### Formation energy, volume per atom and density of crystals that contain tantalum from calculation

Calculations with PBE+D3(BJ) in GPAW supplied the formation energy, volume per atom and density shown here for 8 crystals that contain tantalum.

```
crystal,structure,formation energy (eV/atom),volume per atom (Å³),density (g/cm³)
Ta2WMoSe8,P3m1,-0.7043,20.54,8.58
TaPBr,P-3m1,-0.5449,18.99,8.51
TaNb3Te8,P2/m,-0.3976,25.40,8.07
Ta2PdSeS5,Cm,-0.9228,19.09,6.84
TaAlO4,P-6m2,-1.9719,11.31,6.66
TaReMo2S8,P3m1,-0.9016,17.55,6.43
TaMoS4,P-3m1,-1.0846,18.05,6.21
TaAlS4,P-6m2,-0.8635,17.81,5.22
```

Among all entries, TaNb3Te8 shows the largest volume per atom (25.40 Å³) and TaAlO4 the smallest (11.31 Å³). Across the table, volume per atom mostly increases along with formation energy, so a higher formation energy tends to mean a larger volume per atom. For TaReMo2S8 (formation energy −0.9016 eV/atom, volume per atom 17.55 Å³) and TaMoS4 (formation energy −1.0846 eV/atom, volume per atom 18.05 Å³), the tendency fails: the higher formation energy belongs to TaReMo2S8, yet its volume per atom is smaller.